Results for point defects in crystals that contain tungsten: gap between filled and empty levels, maximum atomic spin moment and maximum shift of a host atom

The table lists gap between filled and empty levels, maximum atomic spin moment and maximum shift of a host atom for 6 point defects in crystals that contain tungsten, calculated with r2SCAN in VASP.

| crystal | crystal structure | defect | gap between filled and empty levels (eV) | max. spin moment of an atom (μB) | max. shift of a host atom (Å) |
|---|---|---|---|---|---|
| MnWO4 | P2/c | W vacancy, cell of 23 atoms | 0.351 | 3.8 | 0.4 |
| Ba2CaWO6 | I4/m | O vacancy (6-fold site), cell of 29 atoms | 0.000 | 0.0 | 0.1 |
| Ba2ZnWO6 | Fm-3m | Ba vacancy, cell of 39 atoms | 0.000 | 0.1 | 0.1 |
| NaLaW2O8 | I-4 | W vacancy (site 1 of 2), cell of 23 atoms | 0.765 | 0.4 | 1.1 |
| Ba2SrWO6 | R-3 | W-on-Ba antisite, cell of 30 atoms | 0.623 | 1.5 | 0.8 |
| WO3 | ReO3 type | W vacancy, cell of 31 atoms | 0.000 | 0.8 | 0.0 |

In most cases a larger gap between filled and empty levels comes with a larger maximum shift of a host atom.